Calculated work function, mean nearest-neighbour distance and surface energy of films with (101) faces

The table lists 10 films with (101) faces with their work function, mean nearest-neighbour distance and surface energy, calculated with PBE in the unnamed plane-wave code.

| crystal | crystal structure | film | work function (eV) | mean nearest-neighbour distance (Å) | surface energy (J/m²) |
|---|---|---|---|---|---|
| NaBi(101) | P4/mmm | 16.9 Å | 3.510 | 3.33 | 0.251 |
| Ba2YCu3O6(101) | P4/mmm | 7.4 Å | 4.075 | 2.01 | 0.778 |
| TiCu(101) | P4/nmm | 13.8 Å | 4.298 | 2.59 | 2.150 |
| CrSb2(101) | I4/mcm | 6.5 Å | 4.466 | 2.75 | 0.595 |
| FeO(101) | P4_2/mmc | 7.4 Å | 4.589 | 1.88 | 0.513 |
| FeNi(101) | P4/mmm | 8.2 Å | 4.891 | 2.48 | 2.162 |
| NiPt(101) | P4/mmm | 4.3 Å | 5.324 | 2.60 | 1.698 |
| Ca3Cu2Cl2O4(101) | I4/mmm | 7.6 Å | 5.365 | 2.21 | 0.752 |
| PtRh(101) | P4/mmm | 15.8 Å | 5.420 | 2.74 | 1.744 |
| CuO(101) | P4_2/mmc | 5.1 Å | 5.567 | 1.86 | 0.474 |

The highest surface energy in the table is found for FeNi(101) (2.162 J/m²), the lowest for NaBi(101) (0.251 J/m²). The work function does not follow the surface energy in any clear way here. A mean surface energy of 0.629 J/m² is found for the 4 crystals that contain oxygen, against 1.433 J/m² for the rest.